The elastic constant C44, elastic constant C33 and Debye temperature of 11 crystals that contain thorium were computed with the unnamed plane-wave code, using PBEsol, and are shown in the following table.

\begin{tabular}{lrrrr}
\hline
crystal & structure & C44 (GPa) & C33 (GPa) & elastic Debye temperature (K) \\
\hline
ThAl8Fe4 & I4/mmm & 76.6 & 304.02 & 538.4 \\
ThAl8Pd4 & I4/mmm & 64.1 & 249.58 & 431.2 \\
ThRu3B2 & P6/mmm & 92.8 & 406.28 & 430.5 \\
ThLaIr6B4 & P6/mmm & 123.4 & 288.45 & 379.6 \\
Th2SbIO2 & P4mm & 66.7 & 88.08 & 282.6 \\
ThPd2Ge2 & I4/mmm & 63.7 & 210.38 & 276.9 \\
ThPt3 & P6\_3/mmc & 28.1 & 276.80 & 209.2 \\
ThSb2 & P4/nmm & 23.0 & 108.35 & 203.9 \\
Th2Sn & I4/mcm & 52.8 & 114.69 & 200.0 \\
Th5Sn3 & P6\_3/mcm & 30.6 & 130.04 & 199.8 \\
Th3Pb2 & P4/mbm & 49.7 & 108.77 & 189.8 \\
\hline
\end{tabular}

In most cases, the crystals with a higher elastic constant C44 are also those with a higher Debye temperature. Compare Th3Pb2 with ThSb2. The elastic constant C44 of Th3Pb2 is higher (49.7 GPa against 23.0 GPa), while its Debye temperature is lower (189.8 K against 203.9 K), contrary to the tendency. Another such case is ThLaIr6B4 compared with ThAl8Fe4. The elastic constant C44 of ThLaIr6B4, 123.4 GPa, is higher than the 76.6 GPa found for ThAl8Fe4, yet the Debye temperature of ThLaIr6B4 (379.6 K) is lower than that of ThAl8Fe4 (538.4 K).